For 12 crystals of space group P3m1 that contain nitrogen, the table gives c-axis Drude plasma energy and transverse speed of sound as calculated with r2SCAN in the unnamed plane-wave code.

```
crystal  c-axis Drude plasma energy (eV)  transverse speed of sound (km/s)
TaMoN                              7.328                               2.7
TiWN                               5.850                               3.5
TaVN                               5.627                               3.4
HfWN                               5.544                               3.0
ZrWN                               5.501                               3.3
TiMoN                              5.237                               4.3
HfMoN                              4.826                               3.3
ZrMoN                              4.761                               3.8
TaWMoN3                            4.525                               3.7
NbMoCN                             3.159                               4.9
Al3PN2                             1.387                               5.0
Nb2WCN2                            1.323                               4.7
```

At the top of the range, Al3PN2 reaches a transverse speed of sound of 5.0 km/s. At the bottom stands TaMoN with 2.7 km/s. As a rule, a higher c-axis Drude plasma energy goes with a lower transverse speed of sound in this table. Compare TiWN with ZrWN: TiWN has the higher c-axis Drude plasma energy, 5.850 eV against 5.501 eV, and still its transverse speed of sound (3.5 km/s) is higher than that of ZrWN (3.3 km/s). Likewise, TiMoN has a higher c-axis Drude plasma energy than TaWMoN3 (5.237 eV vs. 4.525 eV), and still the transverse speed of sound of TiMoN, 4.3 km/s, is higher than that of TaWMoN3, 3.7 km/s. Step by step down the group, the transverse speed of sound goes down: TiWN 3.5 km/s, ZrWN 3.3 km/s, HfWN 3.0 km/s.